Table of Debye temperature, longitudinal speed of sound and formation energy for crystals that contain oxygen

Listed here are Debye temperature, longitudinal speed of sound and formation energy for 12 crystals that contain oxygen. The values were obtained from calculations with PBEsol in VASP 6.6.1.

| crystal | structure | elastic Debye temperature (K) | longitudinal speed of sound (km/s) | formation energy (eV/atom) |
|---|---|---|---|---|
| Si2GeSnO8 | P1 | 322.6 | 3.441 | -2.196 |
| ScAlCu2O4 | P2/m | 525.8 | 7.073 | -2.247 |
| AlIn3O4 | Amm2 | 285.2 | 4.900 | -1.667 |
| ScAlO3 | R-3 | 771.4 | 8.568 | -3.290 |
| ZrHf2O6 | C222 | 193.3 | 4.629 | -3.252 |
| Sn4S7O | R3m | 303.8 | 4.390 | -0.552 |
| ZnGeO3 | R-3 | 467.9 | 6.468 | -1.680 |
| Y4HfTi3O14 | R-3m | 618.5 | 7.614 | -3.520 |
| Rb2NaTi2AgO6 | C2 | 247.0 | 4.425 | -2.267 |
| SiO2 | P1 | 416.6 | 6.371 | -2.848 |
| LuScTa2O8 | P2 | 411.0 | 5.502 | -3.336 |
| Na2LiRh3O6 | C2/m | 496.7 | 5.924 | -1.234 |

Of the listed crystals, ScAlO3 has the highest Debye temperature, at 771.4 K, and ZrHf2O6 the lowest, at 193.3 K. In general, the longitudinal speed of sound is higher where the Debye temperature is higher. One exception is given by Si2GeSnO8 and ZrHf2O6, with values of Debye temperature of 322.6 K and 193.3 K and values of longitudinal speed of sound of 3.441 km/s and 4.629 km/s. Here the crystal with the higher Debye temperature, Si2GeSnO8, has the lower longitudinal speed of sound. The mean Debye temperature is 569.4 K for the 3 crystals that contain scandium and 372.4 K for all others.

Whether all of these crystals can be made is not shown by calculations of this kind, and some exist only on paper.